The table below lists the density of states near the Fermi level and distance to the site's neighbours of 9 point defects in crystals that contain iron, all calculated with LDA in the unnamed code.

```
crystal,crystal structure,defect,DOS within 0.4 eV of the Fermi level (states/eV per atom),mean distance to neighbours (Å)
TiFe2,P6_3/mmc,25% V,1.3,2.6995
MnFe5Se6,P-3m1,"Sb-doped, cell of 36 atoms",1.1,2.5329
Cr3Fe3Ir2,P-6m2,"Ni-doped, cell of 24 atoms",1.0,2.5151
FeNiPt2,P4/mmm,"Ga-doped, cell of 32 atoms",1.0,2.6685
MnFeNiPt,P4mm,"Cr-doped, cell of 32 atoms",1.0,2.5392
Fe3CoB2,Fmm2,"8.33% Mn, +1.6% biaxial strain in the (010) plane",0.9,2.4350
Fe3Ni3Se8,C2/m,"Co-doped, cell of 28 atoms",0.8,2.4009
FeCoO4,–,"Cu-doped, sheet, cell of 36 atoms",0.7,1.8875
FeS,–,"12.5% Li, sheet",0.6,2.2214
```

Of the crystals listed, TiFe2 with 25% V has the largest distance to the site's neighbours, 2.6995 Å, and Cu-doped FeCoO4 the smallest, 1.8875 Å. The distance to the site's neighbours and the density of states near the Fermi level go roughly hand in hand: a larger distance to the site's neighbours usually comes with a higher density of states near the Fermi level.

The trend does not hold for Ga-doped FeNiPt2 and Sb-doped MnFe5Se6. With 2.6685 Å, Ga-doped FeNiPt2 has the larger distance to the site's neighbours (against 2.5329 Å for Sb-doped MnFe5Se6), but its density of states near the Fermi level is lower: 1.0 states/eV per atom against 1.1 states/eV per atom. Although the distance to the site's neighbours is almost equal for TiFe2 with 25% V (2.6995 Å) and Ga-doped FeNiPt2 (2.6685 Å), the density of states near the Fermi level differs markedly, 1.3 states/eV per atom against 1.0 states/eV per atom.